Formation energy, effective electron mass and minimum direct gap for a set of crystals that contain gallium

HSE06 calculations performed in the unnamed plane-wave code provide the formation energy, effective electron mass and minimum direct gap of the 13 crystals that contain gallium collected here. The mean atomic mass is not a result of the calculations but follows directly from the chemical formula.

```json
[
  {"crystal": "AlGaIn2Sb4 (R3m)", "formation energy (eV/atom)": -0.229, "electron mass (mₑ)": 0.04, "mean atomic mass (u)": 101.7, "minimum direct gap (eV)": 0.427},
  {"crystal": "Al2GaSbAs2 (P3m1)", "formation energy (eV/atom)": -0.431, "electron mass (mₑ)": 0.08, "mean atomic mass (u)": 65.9, "minimum direct gap (eV)": 0.651},
  {"crystal": "GaInAu2S4 (I-4)", "formation energy (eV/atom)": -0.416, "electron mass (mₑ)": 0.10, "mean atomic mass (u)": 88.3, "minimum direct gap (eV)": 0.676},
  {"crystal": "GaCuTe2 (I-42d)", "formation energy (eV/atom)": -0.427, "electron mass (mₑ)": 0.10, "mean atomic mass (u)": 97.1, "minimum direct gap (eV)": 1.324},
  {"crystal": "Zn2GaAgTe4 (I-42m)", "formation energy (eV/atom)": -0.506, "electron mass (mₑ)": 0.11, "mean atomic mass (u)": 102.3, "minimum direct gap (eV)": 1.623},
  {"crystal": "Ga3In2N5 (R3m)", "formation energy (eV/atom)": -0.217, "electron mass (mₑ)": 0.13, "mean atomic mass (u)": 50.9, "minimum direct gap (eV)": 1.291},
  {"crystal": "GaCu2BSe4 (I-4)", "formation energy (eV/atom)": -0.429, "electron mass (mₑ)": 0.15, "mean atomic mass (u)": 65.4, "minimum direct gap (eV)": 2.120},
  {"crystal": "Na2GaInS4 (I-4)", "formation energy (eV/atom)": -1.043, "electron mass (mₑ)": 0.30, "mean atomic mass (u)": 44.8, "minimum direct gap (eV)": 3.398},
  {"crystal": "Li2GaInS4 (I-4)", "formation energy (eV/atom)": -1.120, "electron mass (mₑ)": 0.33, "mean atomic mass (u)": 40.8, "minimum direct gap (eV)": 3.690},
  {"crystal": "K2GaInS4 (I-4)", "formation energy (eV/atom)": -1.088, "electron mass (mₑ)": 0.35, "mean atomic mass (u)": 48.9, "minimum direct gap (eV)": 3.316},
  {"crystal": "LuGaO3 (R-3c)", "formation energy (eV/atom)": -2.716, "electron mass (mₑ)": 0.37, "mean atomic mass (u)": 58.5, "minimum direct gap (eV)": 5.600},
  {"crystal": "AlGa2Au3O6 (C2/m)", "formation energy (eV/atom)": -1.435, "electron mass (mₑ)": 0.46, "mean atomic mass (u)": 71.1, "minimum direct gap (eV)": 1.703},
  {"crystal": "LaGaO3 (R-3c)", "formation energy (eV/atom)": -2.797, "electron mass (mₑ)": 0.48, "mean atomic mass (u)": 51.3, "minimum direct gap (eV)": 5.632}
]
```

No crystal in the table exceeds the effective electron mass of LaGaO3 (0.48 mₑ), and none falls below that of AlGaIn2Sb4 (0.04 mₑ). A larger minimum direct gap is, for most entries, accompanied by a larger effective electron mass.

Compared with AlGa2Au3O6, Na2GaInS4 combines a larger minimum direct gap (3.398 eV versus 1.703 eV) with a smaller effective electron mass (0.30 mₑ versus 0.46 mₑ), contrary to the tendency stated above. Averaged over the 3 crystals that contain oxygen, the effective electron mass is 0.44 mₑ. For the remaining crystals the mean is 0.17 mₑ.